## Formation energy, volume per atom and density for crystals of space group P-3m1

We calculated formation energy, volume per atom and density for 12 crystals of space group P-3m1. The method was AM05. The program was VASP. The results are listed below. The mean atomic mass follows directly from the formula of each crystal.

| crystal | formation energy (eV/atom) | volume per atom (Å³) | mean atomic mass (u) | density (g/cm³) |
|---|---|---|---|---|
| K2TiF6 | −3.1960 | 15.2 | 27 | 2.91 |
| Mg3As2 | −0.5686 | 21.1 | 45 | 3.51 |
| SrCd2P2 | −0.5881 | 23.3 | 75 | 5.33 |
| LiYCu2P2 | −0.8371 | 14.5 | 47 | 5.45 |
| Li2LaYCu4P4 | −0.8373 | 15.0 | 52 | 5.70 |
| Mg3Bi2 | −0.2011 | 27.7 | 98 | 5.89 |
| LiLaCu2P2 | −0.8398 | 15.6 | 56 | 5.93 |
| SrCd2Sb2 | −0.4881 | 30.0 | 111 | 6.16 |
| Cu5AgSn6 | −0.0468 | 18.9 | 95 | 8.31 |
| In4NiCu7 | 0.0139 | 14.3 | 80 | 9.30 |
| In4Cu7Au | 0.0263 | 15.1 | 92 | 10.10 |
| HfMo2C3 | −0.3031 | 10.7 | 68 | 10.55 |

Where the formation energy is higher, the density is usually higher too. Compare Mg3As2 with LiLaCu2P2. The formation energy of Mg3As2, −0.5686 eV/atom, is higher than the −0.8398 eV/atom of LiLaCu2P2. The density of Mg3As2, 3.51 g/cm³, is lower than the 5.93 g/cm³ of LiLaCu2P2. This goes against the tendency. The density ranges from 2.91 g/cm³ for K2TiF6 to 10.55 g/cm³ for HfMo2C3.